## Calculated densities of states near the Fermi level of crystals that contain germanium

Calculations with revPBE in Quantum ESPRESSO were carried out for 16 crystals that contain germanium, and the resulting densities of states near the Fermi level are tabulated below. Before the values were computed, the structures were relaxed with PBEsol. The column of mean atomic masses was derived from the formulas, not from the calculations.

| crystal | mean atomic mass (u) | DOS within 0.2 eV of the Fermi level (states/eV per atom) |
|---|---|---|
| Ge2Sn (C2/m) | 87.99 | 0.04 |
| Si7Ge2Pb (R3m) | 54.91 | 0.10 |
| Si3GeSn2C4 (R3m) | 44.23 | 0.10 |
| Ge3Pb (P6_3mc) | 106.27 | 0.18 |
| NiIrGe2 (Pmn2_1) | 99.04 | 0.19 |
| Si3GeC2 (I-4m2) | 30.15 | 0.20 |
| SiGe2C2 (R3m) | 39.47 | 0.25 |
| NiPdGe2 (Pmn2_1) | 77.59 | 0.27 |
| NiPtGe2 (Pmn2_1) | 99.76 | 0.30 |
| Co2Pd2Si3Ge (Pm) | 60.95 | 0.31 |
| CoPd5Si2Ge (Amm2) | 79.98 | 0.45 |
| CoPtGe2 (P2_1) | 99.82 | 0.46 |
| CoPt5Si2Ge (Amm2) | 129.24 | 0.51 |
| CoPdGe2 (P2_1) | 77.65 | 0.51 |
| Ni3PdSiGe (P3m1) | 63.87 | 0.55 |
| CoRu5Si2Ge (Amm2) | 77.01 | 0.82 |

No clear relation between the density of states near the Fermi level and the mean atomic mass can be seen in this table.